For 11 crystals of two elements, the volume per atom and density were calculated in the unnamed plane-wave code with PBE, and the table collects the results. The mean atomic mass was derived from the formula rather than computed.

| crystal | structure | volume per atom (Å³) | mean atomic mass (u) | density (g/cm³) |
|---|---|---|---|---|
| CuRu4 | P6/mmm | 21.43 | 93.6 | 7.2 |
| GaS2 | R3m | 18.60 | 44.6 | 4.0 |
| AsO | Pbcm | 18.64 | 45.5 | 4.0 |
| TiTe2 | Imm2 | 27.21 | 101.0 | 6.2 |
| Fe4Si | P-6m2 | 12.73 | 50.3 | 6.6 |
| AlCo3 | Im-3m | 13.32 | 50.9 | 6.4 |
| Sb3S2 | R3m | 32.81 | 85.9 | 4.3 |
| Cd2S | Pn-3m | 34.80 | 85.6 | 4.1 |
| RuSi6 | Fmm2 | 14.88 | 38.5 | 4.3 |
| VHg2 | P6_3/mmc | 19.47 | 150.7 | 12.9 |
| LiCl2 | fluorite | 20.86 | 25.9 | 2.1 |

Crystals with a higher mean atomic mass mostly had a higher density as well. Sb3S2 and Fe4Si went against this. Sb3S2 had the higher mean atomic mass, 85.9 u against 50.3 u, but its density, 4.3 g/cm³, was lower than the 6.6 g/cm³ of Fe4Si. Sb3S2 was less dense than Fe4Si although its atoms were heavier, because they took up more room (32.81 Å³ per atom against 12.73 Å³). Another pair that did not follow the tendency was AsO and RuSi6. AsO had the higher mean atomic mass (45.5 u versus 38.5 u), but its density was lower, at 4.0 g/cm³ against 4.3 g/cm³. With a volume per atom of 18.64 Å³ against 14.88 Å³, AsO ended up less dense than RuSi6 despite its heavier atoms. For density, the extremes were VHg2 at 12.9 g/cm³ and LiCl2 at 2.1 g/cm³.